## Computed maximum zone-centre phonon frequency without LO shift, mean nearest-neighbour distance and density of crystals that contain bromine

This table records the calculated maximum zone-centre phonon frequency without LO shift, mean nearest-neighbour distance and density for 9 crystals that contain bromine. All calculations were done with PBE+D3(BJ) in CP2K 2026.2.

| crystal | structure | max. phonon at Γ, no LO shift (cm⁻¹) | mean nearest-neighbour distance (Å) | density (g/cm³) |
|---|---|---|---|---|
| Rb4PBr | P-6m2 | 150.86 | 3.41 | 3.38 |
| Cs3I2Br | C2/m | 74.17 | 3.85 | 4.40 |
| Cs2InAgBr6 | Fm-3m | 165.43 | 2.97 | 4.74 |
| LiBiBr4 | C2/m | 244.65 | 2.78 | 5.00 |
| BaBiSe2Br | I4mm | 174.97 | 3.06 | 5.52 |
| Ag2BrCl | P4/mmm | 160.58 | 2.81 | 6.15 |
| HgBr | I4_1/amd | 130.70 | 2.85 | 7.67 |
| AuBr | I4_1/amd | 240.93 | 2.45 | 8.21 |
| Au2IBr | Amm2 | 196.53 | 2.63 | 8.85 |

A larger mean nearest-neighbour distance tended to go with a lower density in this set. The tendency did not hold for HgBr and LiBiBr4. Although the mean nearest-neighbour distance of HgBr was larger (2.85 Å, compared with 2.78 Å), its density came out higher (7.67 g/cm³, compared with 5.00 g/cm³).